Films with (11-20) faces that contain sulfur: mean nearest-neighbour distance, electron affinity and ionisation energy

I ran PBEsol calculations in GPAW 26.7.0 on 10 films with (11-20) faces that contain sulfur to get their mean nearest-neighbour distance, electron affinity and ionisation energy. The table gives the results.

| crystal | crystal structure | film | mean nearest-neighbour distance (Å) | electron affinity (eV) | ionisation energy (eV) |
|---|---|---|---|---|---|
| CdHgS2(11-20) | P3m1 | 8.3 Å | 2.4766 | 4.55 | 5.9 |
| Sn2TeS(11-20) | R-3m | 8.5 Å | 2.7190 | 3.91 | 4.5 |
| Zn3BeSeS3(11-20) | P3m1 | 7.5 Å | 2.2084 | 3.30 | 6.0 |
| Ge3TeSeS(11-20) | P3m1 | 6.0 Å | 2.4788 | 4.20 | 4.7 |
| Zn2SeS(11-20) | R3m | 7.8 Å | 2.3035 | 3.70 | 5.9 |
| LiAlS2(11-20) | P3m1 | 9.4 Å | 2.2343 | 3.75 | 6.0 |
| Mg3Se2S(11-20) | P3m1 | 4.1 Å | 2.4284 | 3.34 | 6.1 |
| ZnHgS2(11-20) | P3m1 | 7.9 Å | 2.3313 | 4.37 | 5.9 |
| MnZnS2(11-20) | P3m1 | 3.8 Å | 2.2657 | 4.38 | 5.2 |
| BaPbS2(11-20) | R-3m | 8.7 Å | 2.7859 | 2.07 | 4.0 |

I see no clear relation between the electron affinity and the ionisation energy in this table. CdHgS2(11-20) has the largest electron affinity in the table, 4.55 eV, and BaPbS2(11-20) the smallest, 2.07 eV.